The table below lists the volume per atom and density of 8 crystals of space group Amm2 that contain oxygen, calculated with PET-MAD-S 1.6 in UPET.

| crystal | volume per atom (Å³) | density (g/cm³) |
|---|---|---|
| BaSrTi2O6 | 12.44 | 5.564 |
| BaTiO3 | 13.02 | 5.950 |
| TaSbO5 | 13.71 | 6.620 |
| Sr2Bi2BrClO4 | 20.74 | 6.185 |
| CaTiO3 | 11.59 | 3.895 |
| RbLiTa2O6 | 12.77 | 7.155 |
| SrTiO3 | 11.95 | 5.100 |
| Ba2HfTiO6 | 13.90 | 7.130 |

The volume per atom and the density tend to increase together: crystals with a larger volume per atom mostly show a higher density. Compared with RbLiTa2O6, Sr2Bi2BrClO4 has the larger volume per atom (20.74 Å³ against 12.77 Å³) and nevertheless the lower density (6.185 g/cm³ against 7.155 g/cm³), contrary to the tendency. Density may be expressed as the ratio of the mean atomic mass to the volume per atom. When these quantities are given in u and Å³ respectively, the factor 1.6605 converts the result to g/cm³.